This table gives the densities of states near the Fermi level of 20 crystals that contain nickel. The figures were calculated, using WC within FLEUR. The geometries used here come from an earlier relaxation with PBE. The mean atomic mass is simply read off from the formula of each crystal, not obtained from the calculations.

| crystal | structure | DOS within 0.2 eV of the Fermi level (states/eV per atom) | mean atomic mass (u) |
|---|---|---|---|
| NiMo | P4/mmm | 1.2 | 77.3 |
| ZnNiBi2 | P-3m1 | 0.5 | 135.5 |
| NiPtSi2 | Pmn2_1 | 0.3 | 77.5 |
| MnNi2Pt | Pmmm | 1.3 | 91.9 |
| Mn2NiAuSb2 | R3m | 0.2 | 101.5 |
| NiW2 | fluorite | 1.3 | 142.1 |
| GaNi2Ru | Heusler | 1.5 | 72.0 |
| Fe3Ni | Cu3Au type | 1.3 | 56.6 |
| In2NiSn | P3m1 | 0.5 | 101.8 |
| In2NiCu2Au | P-6m2 | 0.3 | 102.1 |
| LiNi2AgO4 | P2/m | 0.4 | 37.0 |
| Ni2PI | P-6m2 | 0.8 | 68.8 |
| NiIrSi2 | Pmn2_1 | 0.2 | 76.8 |
| In2NiCu2Ag | P-6m2 | 0.3 | 87.2 |
| Ta2Ni | I4/mcm | 1.0 | 140.2 |
| NiPd | P4/mmm | 1.7 | 82.6 |
| Ni2PdPt | I4/mmm | 1.5 | 104.7 |
| CoNi3Si2 | P-3m1 | 0.6 | 48.5 |
| NiSi2 | fluorite | 0.3 | 38.3 |
| MnCoNi2B2 | Fmm2 | 0.9 | 42.1 |

The density of states near the Fermi level and the mean atomic mass show no obvious connection across these crystals. Averaged over the 4 crystals that contain silicon, the density of states near the Fermi level is 0.3 states/eV per atom. For the remaining crystals it is 0.9 states/eV per atom.

A word of caution: calculations like these cannot establish that every crystal listed can be made, and some exist only on paper.